Below are the electron affinity, in-plane Young's modulus and mean nearest-neighbour distance for 7 sheets that contain tellurium. All values come from PBE calculations that I ran in the unnamed code.

| crystal | electron affinity (eV) | in-plane Young's modulus (N/m) | mean nearest-neighbour distance (Å) |
|---|---|---|---|
| As2Te3 | 4.217 | 35 | 2.73 |
| In4Te2SeS | 4.390 | 43 | 2.69 |
| GaIn3Te2SeS | 4.392 | 46 | 2.61 |
| Ga2In2Te2SeS | 4.311 | 50 | 2.55 |
| InBiTe2Se | 4.903 | 51 | 2.92 |
| GaTe | 3.860 | 54 | 2.59 |
| BiAsTe2Se | 4.471 | 55 | 2.84 |

I find the largest mean nearest-neighbour distance for InBiTe2Se, 2.92 Å, and the smallest mean nearest-neighbour distance for Ga2In2Te2SeS, 2.55 Å. The data show a positive link between mean nearest-neighbour distance and electron affinity, although some crystals may not follow it. An example against the trend: As2Te3 has a larger mean nearest-neighbour distance than GaIn3Te2SeS, 2.73 Å compared with 2.61 Å, and still a smaller electron affinity, 4.217 eV compared with 4.392 eV.